### Table of surface energy and density of states near the Fermi level for films with (0001) faces

Below are 10 films with (0001) faces with their surface energy and density of states near the Fermi level. The values come from PBEsol calculations run in GPAW.

| crystal | crystal structure | film | surface energy (J/m²) | DOS within 0.2 eV of the Fermi level (states/eV per atom) |
|---|---|---|---|---|
| CdAg3(0001) | P6_3/mmc | 4.8 Å | 0.89 | 0.359 |
| Al(0001) | P6_3/mmc | 7.1 Å | 0.93 | 0.381 |
| BaPb3(0001) | R-3m | 14.3 Å | 0.44 | 0.455 |
| In3Ni2(0001) | P-3m1 | 10.6 Å | 1.22 | 0.467 |
| Na(0001) | hcp | 12.4 Å | 0.23 | 0.506 |
| TaGe2(0001) | P6_222 | 13.5 Å | 2.00 | 0.633 |
| TaSi2(0001) | P6_422 | 13.1 Å | 2.60 | 0.639 |
| Zr3CN(0001) | R-3 | 10.5 Å | 2.98 | 0.735 |
| Ti(0001) | P6/mmm | 13.0 Å | 2.70 | 1.272 |
| Co3Mo(0001) | P6_3/mmc | 4.0 Å | 2.90 | 1.278 |

Among these crystals, Zr3CN(0001) has the highest surface energy (2.98 J/m²) and Na(0001) the lowest surface energy (0.23 J/m²). Crystals with a higher surface energy tend to have a higher density of states near the Fermi level as well. Not every crystal fits. Al(0001) has the higher surface energy (0.93 J/m², against 0.23 J/m² for Na(0001)) but the lower density of states near the Fermi level (0.381 states/eV per atom, against 0.506 states/eV per atom).